### The band gaps of crystals that contain chlorine from calculation

For 20 crystals that contain chlorine, the band gaps given below were calculated with HSE06@PBE in GPAW. Geometries come from a separate, earlier relaxation with r2SCAN. The mean atomic mass is not a calculated result but follows directly from the chemical formula.

\begin{tabular}{lrr}
\hline
crystal & mean atomic mass (u) & band gap (eV) \\
\hline
Rb2Au2I3Cl3 (P1) & 105.2 & 0.76 \\
Hg2Ge2N3Cl3 (R3) & 69.5 & 1.28 \\
CsAuCl3 (I4/mmm) & 87.2 & 1.36 \\
CsRbTl2Cl6 (F-43m) & 84.0 & 1.57 \\
Ag5Cl4F (I4/mmm) & 70.0 & 1.76 \\
Rb2PbCl6 (Fm-3m) & 65.6 & 2.40 \\
AgCl (P6\_3/mmc) & 71.7 & 2.82 \\
Cs2SnBr3Cl3 (R3m) & 81.2 & 3.00 \\
K2PtCl6 (Fm-3m) & 54.0 & 3.12 \\
SnPbCl2F2 (P4mm) & 72.5 & 3.53 \\
CsAg2Cl3 (Cmcm) & 75.8 & 3.72 \\
CdCl2 (Pbcn) & 61.1 & 3.83 \\
Rb4ZnHgCl8 (Pm) & 63.7 & 4.44 \\
K2ICl (P4/mmm) & 60.1 & 5.24 \\
Li6BrClO2 (P4/mmm) & 18.9 & 6.21 \\
TlClO4 (F-43m) & 50.6 & 6.42 \\
Li3ClO (Pm-3m) & 14.5 & 6.49 \\
Cs2LiYCl6 (Fm-3m) & 57.4 & 6.53 \\
SrCl2 (fluorite) & 52.8 & 6.55 \\
Li2BrCl (P4/mmm) & 32.3 & 6.82 \\
\hline
\end{tabular}

Crystals with a higher mean atomic mass tend to have a smaller band gap. Compared with Hg2Ge2N3Cl3, Cs2SnBr3Cl3 has a higher mean atomic mass (81.2 u against 69.5 u) but a larger band gap (3.00 eV against 1.28 eV), contrary to the trend. Among these crystals, the band gap is largest for Li2BrCl (6.82 eV) and smallest for Rb2Au2I3Cl3 (0.76 eV). A mean band gap of 6.51 eV is found for the 4 crystals that contain lithium, compared with 3.24 eV for all others.